# Calculated density of states near the Fermi level and work function for a set of films with (110) faces

The following table summarizes calculated density of states near the Fermi level and work function for 12 films with (110) faces. The calculations employed PBEsol as implemented in CP2K. The crystal structures entering these calculations had been optimized with PBE.

```
crystal        crystal structure                     film  DOS within 0.2 eV of the Fermi level (states/eV per atom)  work function (eV)
Ag2W3(110)                     –  11 Å, Ag at the surface                                                       0.67                4.72
Au(110)                      fcc                   13.2 Å                                                       0.33                5.21
ZrTiSi4(110)                F222                    8.6 Å                                                       0.62                4.10
TiNbGe4(110)                F222                    6.6 Å                                                       0.53                4.50
ScHfRu2(110)              P4/mmm                    9.1 Å                                                       0.92                4.37
AlPt(110)                 P4/mmm                    9.1 Å                                                       0.32                4.97
MnGa(110)                 P4/mmm                   13.4 Å                                                       0.58                4.79
Hf2Ta5B7(110)                  –  11 Å, Hf at the surface                                                       0.45                3.79
Al2CoRh(110)              P4/mmm                    8.3 Å                                                       0.54                5.01
YPdGe(110)          half-Heusler                    4.5 Å                                                       0.89                3.23
W(110)                         –   11 Å, W at the surface                                                       0.69                4.89
IrRu(110)                 P4/mmm                    3.8 Å                                                       1.85                5.54
```

No consistent trend connects the density of states near the Fermi level with the work function in the present data. Of all entries, IrRu(110) shows the largest work function, 5.54 eV, whereas the work function of YPdGe(110), 3.23 eV, is the smallest.